Mean nearest-neighbour distance, layer spacing and minimum direct gap for a set of sheets that contain tin

The values in the table below are the mean nearest-neighbour distance, layer spacing and minimum direct gap of 11 sheets that contain tin, calculated with r2SCAN+D3(BJ) using GPAW.

| crystal | form | mean nearest-neighbour distance (Å) | layer spacing (Å) | minimum direct gap (eV) |
|---|---|---|---|---|
| SnF4 | 3 layers | 1.94 | 3.87 | 4.679 |
| PtSnS4 | 2 layers | 2.42 | 5.70 | 1.582 |
| PtSnSe2S2 | 3 layers | 2.47 | 5.78 | 1.383 |
| CdSnS2 | 3 layers | 2.54 | 7.71 | 0.370 |
| HfSnS4 | 2 layers | 2.55 | 5.95 | 1.388 |
| ZrSn2S6 | 2 layers | 2.56 | 5.96 | 1.682 |
| SnS2 | 3 layers | 2.57 | 5.98 | 2.019 |
| SnSeS | parallel, S over S | 2.63 | 6.11 | 1.539 |
| Sn4TeSe4S3 | 2 layers | 2.66 | 6.29 | 0.973 |
| ZnSnTe2 | turned 180°, Te over Te | 2.70 | 9.18 | 0.683 |
| SnSe2 | 2 layers | 2.71 | 6.25 | 1.330 |

The minimum direct gap ranges from 0.370 eV for CdSnS2 up to 4.679 eV for SnF4. The minimum direct gap tends to move opposite to the layer spacing, in the sense that crystals whose layer spacing is larger mostly have a smaller minimum direct gap. Not every pair fits, though. SnS2 has a layer spacing of 5.98 Å and PtSnSe2S2 one of 5.78 Å, so SnS2 is the one with the larger layer spacing, and still its minimum direct gap of 2.019 eV is larger than the 1.383 eV of PtSnSe2S2.